We computed the density of states near the Fermi level, formation energy and Fermi velocity of 11 crystals of space group P4/mmm with PBE in GPAW 26.7.0. The values are listed below. Unlike the other columns, the mean atomic mass does not come from the calculations but simply from the formula.

| crystal | mean atomic mass (u) | DOS within 0.2 eV of the Fermi level (states/eV per atom) | formation energy (eV/atom) | mean Fermi velocity (×10⁵ m/s) |
|---|---|---|---|---|
| BePbS2 | 70.1 | 0.2 | -0.0134 | 6.90 |
| CoRu | 80.0 | 1.4 | 0.1700 | 3.94 |
| Fe2CoAu | 91.9 | 1.0 | 0.1130 | 2.75 |
| FeCu3 | 61.6 | 0.6 | 0.0805 | 4.38 |
| Zn2NiPd | 74.0 | 0.4 | -0.3796 | 5.73 |
| ZrTaSiC | 78.1 | 0.4 | -0.2308 | 5.56 |
| Ti2AlAg | 57.6 | 1.1 | -0.1943 | 2.71 |
| TiNb2Al | 65.2 | 1.1 | -0.1161 | 2.55 |
| TaVC2 | 64.0 | 0.5 | -0.5183 | 5.12 |
| AlCu2Mo | 62.5 | 0.3 | -0.0042 | 6.19 |
| TiAlW2 | 110.6 | 0.7 | 0.0481 | 4.05 |

- The Fermi velocity ranges from 2.55 ×10⁵ m/s for TiNb2Al to 6.90 ×10⁵ m/s for BePbS2.
- In most cases, a higher Fermi velocity goes together with a lower density of states near the Fermi level.
- A comparison of CoRu with Ti2AlAg runs against this tendency: CoRu has a higher Fermi velocity (3.94 ×10⁵ m/s against 2.71 ×10⁵ m/s), and yet its density of states near the Fermi level, 1.4 states/eV per atom, is higher than the 1.1 states/eV per atom of Ti2AlAg.
- The mean Fermi velocity is 3.10 ×10⁵ m/s for the 3 crystals that contain titanium and 5.07 ×10⁵ m/s for all other entries.